For 8 crystals that contain zinc, the table gives the band gap, transverse speed of sound and Poisson's ratio. These are calculated values, obtained with r2SCAN in the unnamed plane-wave code. Whether all of these crystals can actually be made is not something these calculations tell us. Some exist only on paper.

```
crystal        structure  band gap (eV)  transverse speed of sound (km/s)  Poisson's ratio
Mg4ZnCdO6             Pm            3.2                              4.33           0.2566
Zn2SiSnP4            I-4            1.5                              3.53           0.2472
MgZr4ZnO10          Amm2            4.8                              3.49           0.3377
MgZnSi2Sb2As2         C2            0.8                              2.71           0.2707
MnZnF6             Fm-3m            2.6                              3.31           0.3266
ZnCd3Te2Se2         Cmm2            1.0                              1.73           0.3426
ZnHgSe2           P6_3mc            0.3                              1.70           0.3427
MgZn3O4            Pm-3m            1.9                              3.80           0.2949
```

In this table, ZnHgSe2 has the highest Poisson's ratio, at 0.3427, and Zn2SiSnP4 the lowest, at 0.2472. Crystals with a higher Poisson's ratio mostly have a lower transverse speed of sound, though the trend is not strict. One exception is MgZr4ZnO10, with a Poisson's ratio of 0.3377 and a transverse speed of sound of 3.49 km/s, compared with MgZnSi2Sb2As2, with a Poisson's ratio of 0.2707 and a transverse speed of sound of 2.71 km/s. Its Poisson's ratio is higher, but its transverse speed of sound is higher.